For 8 point defects in crystals that contain aluminium I calculated the density of states near the Fermi level and substitution energy with r2SCAN, using GPAW, and collected the results below.

| crystal | crystal structure | defect | DOS within 0.4 eV of the Fermi level (states/eV per atom) | substitution energy (eV) |
|---|---|---|---|---|
| Al2Cu | I4/mcm | Ag-doped, cell of 24 atoms | 0.327 | 0.95 |
| NbAl3 | I4/mmm | Ge-doped, cell of 36 atoms | 0.153 | 0.70 |
| Al3Pd2 | P-3m1 | Cd-doped, cell of 30 atoms | 0.247 | 1.26 |
| NaAlSi | P4/nmm | Sn-doped, cell of 24 atoms | 0.121 | 1.13 |
| ZrAl3 | I4/mmm | W-doped, cell of 32 atoms | 0.282 | 2.18 |
| TiNbAl6 | P4/mmm | Zn-doped, cell of 32 atoms | 0.333 | 0.55 |
| Al3Cu2 | I4/mmm | Si-doped, cell of 25 atoms | 0.306 | 0.55 |
| TiAl6W | C2/m | Ga-doped, cell of 24 atoms | 0.235 | 0.11 |

I don't see any clear relation between substitution energy and density of states near the Fermi level in this table. The density of states near the Fermi level runs from 0.121 states/eV per atom for Sn-doped NaAlSi up to 0.333 states/eV per atom for Zn-doped TiNbAl6.

Note on the defects: they are neutral, and atoms are exchanged with the pure elements in the energies.